## Computed longitudinal speed of sound and Debye temperature of crystals of three elements

I ran MACE-MPA-0 calculations in MACE for 8 crystals of three elements, and the table collects the resulting longitudinal speed of sound and Debye temperature.

```
crystal	structure	longitudinal speed of sound (km/s)	elastic Debye temperature (K)
Ag2AuSn	Pm	2.856	145.3
NaLi2Pb	Heusler	3.463	243.3
LiAsO3	R-3c	3.803	303.8
Ga5As3P2	Imm2	5.236	345.4
Ta2Co5Ir	Amm2	5.366	393.4
Co2NiPd	P2_1/m	5.540	422.1
AlCuO2	P3m1	5.638	420.3
TiNbCo4	F-43m	5.960	409.9
```

If you compare Debye temperatures and longitudinal speeds of sound, the crystals with the higher Debye temperatures mostly also have the higher longitudinal speeds of sound. An example that does not fit is Co2NiPd against TiNbCo4: 422.1 K against 409.9 K in Debye temperature, but 5.540 km/s against 5.960 km/s in longitudinal speed of sound, so the longitudinal speed of sound of Co2NiPd is lower. The 3 crystals that contain cobalt have a mean Debye temperature of 408.5 K, while the rest average 291.6 K. Of all the entries, Co2NiPd comes out with the highest Debye temperature (422.1 K) and Ag2AuSn with the lowest (145.3 K).